The following table holds transverse speed of sound and volume per atom of 11 crystals of space group Pmn2_1, as computed with PBE in the unnamed plane-wave code. Mean atomic mass needs no calculation. The formula fixes it.

\begin{tabular}{lrrr}
\hline
crystal & transverse speed of sound (km/s) & mean atomic mass (u) & volume per atom (Å³) \\
\hline
NiRu5 & 3.585 & 94 & 13.378 \\
MgAu2SiS4 & 1.209 & 72 & 23.391 \\
AlHO2 & 6.162 & 15 & 7.287 \\
GaHO2 & 4.043 & 26 & 8.240 \\
HfTiNi2Sn2 & 2.870 & 97 & 18.375 \\
GaAlSb2 & 2.495 & 85 & 30.064 \\
Li2MgSiS4 & 3.038 & 24 & 20.505 \\
GaAlN2 & 4.917 & 31 & 11.195 \\
PbSO4 & 1.784 & 51 & 15.814 \\
LiAgCl2 & 1.356 & 46 & 24.148 \\
CuInS2 & 2.250 & 61 & 21.997 \\
\hline
\end{tabular}

The table shows the volume per atom mostly running against the transverse speed of sound: higher transverse speed of sound, smaller volume per atom. Compare GaAlSb2 with MgAu2SiS4: the transverse speed of sound of GaAlSb2 is higher (2.495 km/s against 1.209 km/s), and still its volume per atom is larger, at 30.064 Å³ against 23.391 Å³. Averaged over the 3 crystals that contain aluminium, the transverse speed of sound is 4.525 km/s, against 2.517 km/s for the rest. PBE usually gives volumes slightly larger than measured, and so densities slightly too low.